This file covers 9 films with (10-10) faces. Their minimum direct gap and mean nearest-neighbour distance are results of calculations with PBEsol in VASP, not measured values.

```
crystal            crystal structure                     film  minimum direct gap (eV)  mean nearest-neighbour distance (Å)
Mg2Zn3SnO6(10-10)                  –  10 Å, Sn at the surface                    1.321                                2.017
GaN(10-10)                  wurtzite                   11.0 Å                    1.597                                1.890
MgTe(10-10)                   P6_3mc                    3.9 Å                    2.837                                2.713
CsCdBr3(10-10)              P6_3/mmc                    6.6 Å                    3.209                                2.924
ZnTe(10-10)                   P6_3mc                   11.1 Å                    1.295                                2.572
ScGaN2(10-10)                   R-3m                    5.4 Å                    0.890                                1.926
Ba3ICl5(10-10)                     –   14 Å, I at the surface                    3.543                                3.088
Al4As3N(10-10)                     –   14 Å, N at the surface                    0.900                                2.254
LiAuF6(10-10)                    R-3                    5.8 Å                    0.725                                1.842
```

Values of the mean nearest-neighbour distance lie between 1.842 Å, for LiAuF6(10-10), and 3.088 Å, for Ba3ICl5(10-10). The minimum direct gap and the mean nearest-neighbour distance broadly increase together: where the minimum direct gap is larger, the mean nearest-neighbour distance is usually larger. The tendency does not hold for GaN(10-10) and Al4As3N(10-10). Although the minimum direct gap of GaN(10-10) is larger (1.597 eV compared with 0.900 eV), its mean nearest-neighbour distance, 1.890 Å, is smaller than that of Al4As3N(10-10), 2.254 Å.